Computed maximum zone-centre phonon frequency without LO shift, Young's modulus and formation energy of some crystals of space group Cmmm that contain ruthenium

The table collects calculated maximum zone-centre phonon frequency without LO shift, Young's modulus and formation energy for 10 crystals of space group Cmmm that contain ruthenium. The method was MACE-MPA-0, and the program MACE.

| crystal | max. phonon at Γ, no LO shift (cm⁻¹) | Young's modulus (GPa) | formation energy (eV/atom) |
|---|---|---|---|
| Co3Ni2Ru5 | 200.77 | 340.96 | 0.185 |
| Fe5Pt2Ru | 213.86 | 189.48 | −0.041 |
| Al4CoPtRu2 | 373.83 | 272.56 | −0.767 |
| Ru3O8 | 740.31 | 259.17 | −0.899 |
| LaGdRu4Si4 | 359.81 | 176.92 | −0.903 |
| IrRu3O8 | 605.48 | 214.07 | −1.116 |
| NbRu3O8 | 642.82 | 163.04 | −1.536 |
| NbRuO4 | 608.43 | 160.89 | −1.907 |
| Sr3NbRu2O9 | 694.24 | 159.42 | −2.290 |
| Ba4TiRuO8 | 635.16 | 121.63 | −2.629 |

As a rule, though not always, the crystals whose formation energy is higher are those whose maximum zone-centre phonon frequency without LO shift is lower. Compare Ru3O8 with NbRuO4. The formation energy of Ru3O8 is −0.899 eV/atom, that of NbRuO4 −1.907 eV/atom, and yet the maximum zone-centre phonon frequency without LO shift of Ru3O8 (740.31 cm⁻¹) is higher than that of NbRuO4 (608.43 cm⁻¹). With a formation energy of −0.899 eV/atom, Ru3O8 is very close to LaGdRu4Si4, at −0.903 eV/atom. The maximum zone-centre phonon frequency without LO shift is another matter: 740.31 cm⁻¹ for Ru3O8, 359.81 cm⁻¹ for LaGdRu4Si4. Of all the crystals listed, Ru3O8 has the highest maximum zone-centre phonon frequency without LO shift (740.31 cm⁻¹) and Co3Ni2Ru5 the lowest (200.77 cm⁻¹). It should be borne in mind that such calculations say nothing about whether each of these crystals can be prepared. Some are known only on paper.